Computed density, formation energy and band gap for a set of crystals of four elements

We calculated the density, formation energy and band gap of 7 crystals of four elements with PBE, using Quantum ESPRESSO, and collect the results in the table below.

| crystal | density (g/cm³) | formation energy (eV/atom) | band gap (eV) |
|---|---|---|---|
| InCuAgPd3 (P3m1) | 10.5 | -0.2775 | 0.00 |
| MgTa2SnO8 (Amm2) | 6.2 | -2.2980 | 2.24 |
| Ge6Te3Se2S (C2/m) | 5.7 | -0.1249 | 0.25 |
| YSc6InN8 (C2/m) | 5.0 | -1.5747 | 0.44 |
| LiTlSnP2 (P-4m2) | 4.7 | -0.1124 | 0.00 |
| Ag2H2SO (Pm) | 4.7 | -0.2504 | 0.00 |
| Al3BAs2P2 (Pmm2) | 3.2 | -0.3008 | 0.70 |

For the majority of entries, a crystal whose formation energy is higher than that of another has a smaller band gap. This trend is not without exceptions. Ge6Te3Se2S has a higher formation energy than InCuAgPd3 (-0.1249 eV/atom against -0.2775 eV/atom), yet its band gap is larger (0.25 eV against 0.00 eV). The band gaps reported here were obtained with PBE, which usually underestimates measured values.